Here are 7 crystals of space group R3m with their mean nearest-neighbour distance, band gap and density, calculated with r2SCAN+D4 using the unnamed plane-wave code.

| crystal | mean nearest-neighbour distance (Å) | band gap (eV) | density (g/cm³) |
|---|---|---|---|
| In2TeS | 2.690 | 0.68 | 5.16 |
| GaAlSb2 | 2.651 | 0.72 | 4.90 |
| InBAs2 | 2.224 | 0.00 | 5.57 |
| RbClO3 | 1.804 | 5.64 | 3.31 |
| GaBAs2 | 2.171 | 0.64 | 5.33 |
| GaSe | 2.444 | 1.48 | 5.01 |
| Ga2In2Sb3P | 2.586 | 0.00 | 5.42 |

InBAs2 has the highest density in the table, at 5.57 g/cm³, and RbClO3 the lowest, at 3.31 g/cm³. Broadly speaking, a crystal with a higher density has a smaller band gap, but the pattern is not strict. GaSe and GaAlSb2 go the other way. The density is 5.01 g/cm³ for GaSe and 4.90 g/cm³ for GaAlSb2, so higher for GaSe, but the band gap of GaSe is larger, 1.48 eV against 0.72 eV. Averaged over the 3 crystals that contain indium, the density comes to 5.38 g/cm³. For the rest it is 4.64 g/cm³.